The Poisson's ratio and longitudinal speed of sound in the following table are calculated values. They were obtained with PET-MAD-S 1.6 in UPET for 17 crystals of space group C222.

<table>
<tr><th>crystal</th><th>Poisson's ratio</th><th>longitudinal speed of sound (km/s)</th></tr>
<tr><td>In8CuAu</td><td>0.413</td><td>2.83</td></tr>
<tr><td>Mg4Cd5HgTe10</td><td>0.366</td><td>3.17</td></tr>
<tr><td>Sr2Au3PdGe4</td><td>0.341</td><td>3.38</td></tr>
<tr><td>ZnGa8Pt</td><td>0.397</td><td>3.54</td></tr>
<tr><td>SiGeSn2</td><td>0.389</td><td>3.70</td></tr>
<tr><td>Sr2AuPd3Ge4</td><td>0.326</td><td>3.83</td></tr>
<tr><td>In3SbP2</td><td>0.297</td><td>4.23</td></tr>
<tr><td>Ca2Au3PdSi4</td><td>0.321</td><td>4.29</td></tr>
<tr><td>In6AsP5</td><td>0.302</td><td>4.56</td></tr>
<tr><td>AlGa4InAs6</td><td>0.251</td><td>4.70</td></tr>
<tr><td>Ca2AuPd3Si4</td><td>0.316</td><td>4.89</td></tr>
<tr><td>Ti2VGe6</td><td>0.206</td><td>5.74</td></tr>
<tr><td>V2H</td><td>0.414</td><td>6.03</td></tr>
<tr><td>W2MoSi6</td><td>0.203</td><td>6.73</td></tr>
<tr><td>WMo2Si6</td><td>0.202</td><td>7.01</td></tr>
<tr><td>HfTi2VSi8</td><td>0.173</td><td>7.29</td></tr>
<tr><td>TiV2Si6</td><td>0.152</td><td>8.80</td></tr>
</table>

The longitudinal speed of sound and the Poisson's ratio tend to move in opposite directions in this table, although not every pair of crystals follows the pattern. Not every pair fits. Take V2H (longitudinal speed of sound 6.03 km/s, Poisson's ratio 0.414) and Sr2AuPd3Ge4 (longitudinal speed of sound 3.83 km/s, Poisson's ratio 0.326): V2H has the higher longitudinal speed of sound, yet its Poisson's ratio is higher. Of all crystals in the table, V2H has the highest Poisson's ratio (0.414), and TiV2Si6 has the lowest Poisson's ratio (0.152). Keep in mind that these results do not show whether every crystal here can actually be made, and some are known only from calculations.